### Summary of surface energy and density of states near the Fermi level for films that contain carbon

The table below gives the calculated surface energy and density of states near the Fermi level of 9 films that contain carbon, obtained with PBEsol in VASP 6.6.1.

\begin{tabular}{lrrrr}
\hline
crystal & crystal structure & film & surface energy (J/m²) & DOS within 0.2 eV of the Fermi level (states/eV per atom) \\
\hline
TaNb2CN2(010) & Imm2 & 4.4 Å & 1.5 & 0.38 \\
Nb4V2C3N3(100) & C2/m & 13.7 Å & 2.6 & 0.51 \\
TaWC2(010) & C2/m & 7.8 Å & 3.1 & 0.45 \\
W2C(010) & Pbcn & 6.0 Å & 3.6 & 0.65 \\
NbC(001) & rock salt & 13.3 Å & 1.6 & 0.33 \\
HfTa2C3(10-10) & P-3m1 & 5.5 Å & 4.1 & 0.56 \\
ZrV2CN2(11-20) & P3m1 & 6.1 Å & 2.4 & 0.51 \\
TaSiC2(11-20) & R3m & 8.0 Å & 2.1 & 0.23 \\
Ta2Nb2Mo2C3(001) & C2/m & 20.9 Å & 2.6 & 0.48 \\
\hline
\end{tabular}

Crystals with a higher surface energy tend to have a higher density of states near the Fermi level as well. Compare TaWC2(010) and ZrV2CN2(11-20): 3.1 J/m² against 2.4 J/m² for the surface energy, but 0.45 states/eV per atom against 0.51 states/eV per atom for the density of states near the Fermi level, so the density of states near the Fermi level of TaWC2(010) is lower despite its higher surface energy. The tendency also fails for TaSiC2(11-20) and TaNb2CN2(010), where TaSiC2(11-20) has the higher surface energy, at 2.1 J/m² against 1.5 J/m², while its density of states near the Fermi level of 0.23 states/eV per atom is lower than the 0.38 states/eV per atom of TaNb2CN2(010).